Computed change in volume per atom and distance to the site's neighbours of point defects in crystals that contain nitrogen

For 13 point defects in crystals that contain nitrogen, the change in volume per atom and distance to the site's neighbours were calculated with PBE+D3 in CP2K and collected in the table below.

```
crystal   crystal structure                                                                 defect  change in volume (%)  mean distance to neighbours (Å)
GaAlN2                 P3m1                                                               11.1% Ge                  1.15                           1.9448
B7PN6                 I-4m2                                                               14.3% Ge                 13.11                           2.0795
Al2PN                  R-3m                                              C-doped, cell of 28 atoms                 -0.20                           2.1142
Ge2SnN4                Imma                                             Si-doped, cell of 28 atoms                  7.70                           2.1237
Ga3InN4              Pmn2_1                                                               16.7% Sn                  5.86                           2.1412
Si3Ge3N8                 R3                                              S-doped, cell of 28 atoms                  5.08                           2.2103
Ge3N4                 I-43d                                              S-doped, cell of 28 atoms                  5.63                           2.2638
Al4AsN3               P-43m                                              P-doped, cell of 32 atoms                  3.26                           2.3751
InN                  Cmc2_1  S-doped, −2.25% biaxial strain in the (11-20) plane, cell of 32 atoms                  2.39                           2.5066
In4PN3                P-43m                                             Ge-doped, cell of 32 atoms                  1.10                           2.5084
In8P3N5                P3m1                                                                11.1% S                  0.09                           2.5749
KN3                  I4/mcm     C-doped, +1.5% biaxial strain in the (001) plane, cell of 32 atoms                  1.78                           2.6448
Sr2N                   R-3m                                                                  25% B                  6.24                           2.7849
```

Knowing the change in volume per atom of a crystal here gave no clear indication of its distance to the site's neighbours. The 3 crystals that contain aluminium had a mean distance to the site's neighbours of 2.1447 Å, the others one of 2.3838 Å.